What follows is a table of 10 crystals of space group I4/mcm. The basal-plane thermal expansion coefficient at 300 K and shear modulus in it were calculated at the PBEsol level with VASP.

| crystal | basal-plane thermal expansion coefficient at 300 K (×10⁻⁶/K) | shear modulus (GPa) |
|---|---|---|
| RbInTe2 | 33 | 10.7 |
| CsInSe2 | 34 | 11.4 |
| KInTe2 | 32 | 11.7 |
| KInSe2 | 34 | 13.7 |
| KHF2 | 39 | 14.9 |
| InTlTe2 | 34 | 15.7 |
| Al2Cu | 12 | 43.4 |
| BaZrO3 | 15 | 78.3 |
| Hf2Ge | 7 | 100.5 |
| Hf2Si | 5 | 105.7 |

On the whole, basal-plane thermal expansion coefficient at 300 K and shear modulus move in opposite directions here. Where the basal-plane thermal expansion coefficient at 300 K is larger, the shear modulus is usually lower. For KHF2 and RbInTe2, the basal-plane thermal expansion coefficient at 300 K is 39 ×10⁻⁶/K and 33 ×10⁻⁶/K, and the shear modulus is 14.9 GPa and 10.7 GPa. Here the crystal with the larger basal-plane thermal expansion coefficient at 300 K has the higher shear modulus, against the tendency. In this set, KHF2 has the largest basal-plane thermal expansion coefficient at 300 K, 39 ×10⁻⁶/K, and Hf2Si the smallest, 5 ×10⁻⁶/K.